The values in the following table are the change in volume per atom and maximum gap near the Fermi level of 10 point defects in crystals that contain germanium. I obtained them from PBE calculations carried out in VASP 6.6.1.

```
crystal    crystal structure                      defect  change in volume (%)  max. gap near the Fermi level (eV)
Zr2SiGeO8                I-4  Ta-doped, cell of 24 atoms                  −1.3                                 3.2
Ge3TeSeS                  Cm  Sb-doped, cell of 24 atoms                   0.4                                 0.4
Ge5SnN8                 R-3m                      10% Ga                   0.7                                 1.0
Si7GeC8                 P3m1                    4.76% Ga                   0.9                                 1.7
SiGeSn2O8               Cmmm  Sb-doped, cell of 24 atoms                   1.8                                 0.5
TiGeO4                  Cmmm  Nb-doped, cell of 24 atoms                   1.9                                 1.2
Si3Ge3N8                 P-6                     6.25% O                   1.9                                 2.5
HfGeSn2O8               Imm2                    16.7% Bi                   2.1                                 0.5
Si5GeN8                   Pm  Se-doped, cell of 28 atoms                   6.4                                 1.0
SiGeO4              P2_12_12  Bi-doped, cell of 24 atoms                   7.8                                 1.4
```

The maximum gap near the Fermi level does not follow the change in volume per atom in any clear way here.